**Computed formation energy, mean nearest-neighbour distance and density for a set of crystals of space group P-3m1 that contain iodine**

The table below lists the formation energy, mean nearest-neighbour distance and density of 6 crystals of space group P-3m1 that contain iodine, calculated with PBE+D3(BJ) in VASP.

```
crystal  formation energy (eV/atom)  mean nearest-neighbour distance (Å)  density (g/cm³)
InAuI4                      -0.4505                               3.0086             6.78
InAgI4                      -0.5445                               3.0132             6.06
InCuI4                      -0.5009                               2.9333             6.02
LiInI4                      -0.8582                               2.9785             5.42
MgB2I8                      -0.3938                               2.3074             4.10
CaB2I8                      -0.5794                               2.3198             3.91
```

InAgI4 shows the largest mean nearest-neighbour distance in the set, 3.0132 Å, while the smallest mean nearest-neighbour distance, 2.3074 Å, is found for MgB2I8. On the whole, a higher density is accompanied by a larger mean nearest-neighbour distance. InAuI4 and InAgI4 go against this tendency. InAuI4 has the higher density of the two (6.78 g/cm³ against 6.06 g/cm³). Yet its mean nearest-neighbour distance is smaller: 3.0086 Å against 3.0132 Å. No steady trend in mean nearest-neighbour distance is seen when one element is exchanged for the one below it in its group: InCuI4 2.9333 Å, InAgI4 3.0132 Å, InAuI4 3.0086 Å.